Values of volume per atom and elastic constant C11 for 12 crystals of three elements follow. They were calculated with PET-OMat-S in UPET.

| crystal | structure | volume per atom (Å³) | C11 (GPa) |
|---|---|---|---|
| ZrTi3B8 | P6/mmm | 9.038 | 597.48 |
| Ta3Cr3N4 | P4mm | 10.774 | 509.25 |
| VSi3C4 | P3m1 | 10.784 | 403.64 |
| FeCo6Pt | P4/mmm | 11.614 | 206.44 |
| Al2Co5Cu | P3m1 | 11.758 | 247.59 |
| MgNi4Ge | P-6m2 | 12.117 | 239.92 |
| Co2MoGe | Heusler | 12.722 | 80.76 |
| Hf5VC4 | P-3m1 | 14.542 | 326.32 |
| ZnCdO2 | P-4m2 | 14.548 | 158.40 |
| Li18Si3Sn5 | P3m1 | 17.487 | 61.46 |
| LiAlSe2 | R3m | 23.709 | 70.06 |
| ThPtPb | P-62m | 24.870 | 156.96 |

Where the volume per atom is larger, the elastic constant C11 is mostly lower. Hf5VC4 is an exception: its volume per atom is larger than that of FeCo6Pt (14.542 Å³ against 11.614 Å³), yet its elastic constant C11 is higher (326.32 GPa against 206.44 GPa). Of all entries, ZrTi3B8 has the highest elastic constant C11 and Li18Si3Sn5 the lowest elastic constant C11, at 597.48 GPa and 61.46 GPa.